## Crystals that contain aluminium: volume per atom and density

We calculated the volume per atom and density of 8 crystals that contain aluminium. The method was PBEsol, and the program was VASP.

| crystal | structure | volume per atom (Å³) | density (g/cm³) |
|---|---|---|---|
| Al5AsP4 | Cm | 20.9 | 2.65 |
| AlB5O | C2/m | 8.6 | 2.68 |
| Sc6AlB2Sb | P4/mmm | 19.4 | 3.77 |
| Al2Ni | C2/m | 13.2 | 4.72 |
| Al2BiAs | P3m1 | 27.1 | 5.17 |
| TaVAl6 | Cmmm | 15.1 | 5.42 |
| Al2Co2CuIr | P-4m2 | 15.0 | 7.87 |
| TiMnAlPt | F-43m | 13.4 | 10.09 |

Volume per atom and density show no clear relation in this table. Density is mean atomic mass over volume per atom. A mass in u and a volume in Å³ give a ratio that becomes g/cm³ when multiplied by 1.6605.